Crystals of two elements: density, minimum direct gap and Young's modulus

The following table gives calculated values of density, minimum direct gap and Young's modulus for 7 crystals of two elements. All values were obtained with RPBE in the unnamed code.

```json
[
  {"crystal": "ZrO2", "structure": "I4_1/amd", "density (g/cm³)": 4.59, "minimum direct gap (eV)": 4.1, "Young's modulus (GPa)": 111.5},
  {"crystal": "ZrO2", "structure": "Pca2_1", "density (g/cm³)": 5.73, "minimum direct gap (eV)": 4.0, "Young's modulus (GPa)": 206.6},
  {"crystal": "ZrO2", "structure": "P4_2/mnm", "density (g/cm³)": 5.12, "minimum direct gap (eV)": 3.6, "Young's modulus (GPa)": 233.6},
  {"crystal": "BAs", "structure": "zinc blende", "density (g/cm³)": 5.02, "minimum direct gap (eV)": 3.2, "Young's modulus (GPa)": 277.0},
  {"crystal": "AlAs", "structure": "zinc blende", "density (g/cm³)": 3.52, "minimum direct gap (eV)": 1.7, "Young's modulus (GPa)": 98.2},
  {"crystal": "LaAs", "structure": "zinc blende", "density (g/cm³)": 4.37, "minimum direct gap (eV)": 1.6, "Young's modulus (GPa)": 14.5},
  {"crystal": "LaAs", "structure": "P6_3/mmc", "density (g/cm³)": 4.78, "minimum direct gap (eV)": 0.5, "Young's modulus (GPa)": 35.2}
]
```

The density is highest for ZrO2 (Pca2_1), at 5.73 g/cm³, and lowest for AlAs, at 3.52 g/cm³. The table shows a broad tendency for the density to follow the Young's modulus: where the Young's modulus is higher, the density is usually higher too. One departure concerns BAs and ZrO2 (Pca2_1). With a Young's modulus of 277.0 GPa, BAs exceeds ZrO2 (Pca2_1) (206.6 GPa), while its density, at 5.02 g/cm³, is lower than that of ZrO2 (Pca2_1), at 5.73 g/cm³. Separating out the 3 crystals that contain oxygen gives a mean density of 5.15 g/cm³ for this group and 4.42 g/cm³ for the others.